Computed distance to the site's neighbours and maximum gap near the Fermi level for point defects in crystals that contain hydrogen

Below are the distance to the site's neighbours and maximum gap near the Fermi level of 8 point defects in crystals that contain hydrogen. All values come from calculations with PBEsol in the unnamed code.

```
crystal      crystal structure                                                               defect  mean distance to neighbours (Å)  max. gap near the Fermi level (eV)
Cd2H2BrClO2               P3m1                                           Se-doped, cell of 32 atoms                             2.78                                0.89
Li4HN                   I4_1/a                                           Si-doped, cell of 60 atoms                             2.43                                0.93
Na2H6SeSO10                 P1                                           Hg-doped, cell of 40 atoms                             2.66                                2.25
K2MgH4                  I4/mmm  Eu-doped, +3.6% biaxial strain in the (001) plane, cell of 63 atoms                             2.53                                2.32
CsHClF                    Ima2                                            S-doped, cell of 32 atoms                             1.71                                3.14
Zn2PHO5                    P-1                                           Al-doped, cell of 36 atoms                             1.88                                3.37
MgH2SeO5                  C2/c                                           Zn-doped, cell of 36 atoms                             2.10                                3.49
PH4F                    P6_3mc                                            S-doped, cell of 36 atoms                             1.39                                4.32
```

The distance to the site's neighbours and the maximum gap near the Fermi level tend to move in opposite directions: crystals with a larger distance to the site's neighbours mostly show a smaller maximum gap near the Fermi level. Compare Zn-doped MgH2SeO5 and S-doped CsHClF. Although the distance to the site's neighbours of Zn-doped MgH2SeO5 is larger (2.10 Å against 1.71 Å), its maximum gap near the Fermi level (3.49 eV) is larger than the 3.14 eV of S-doped CsHClF.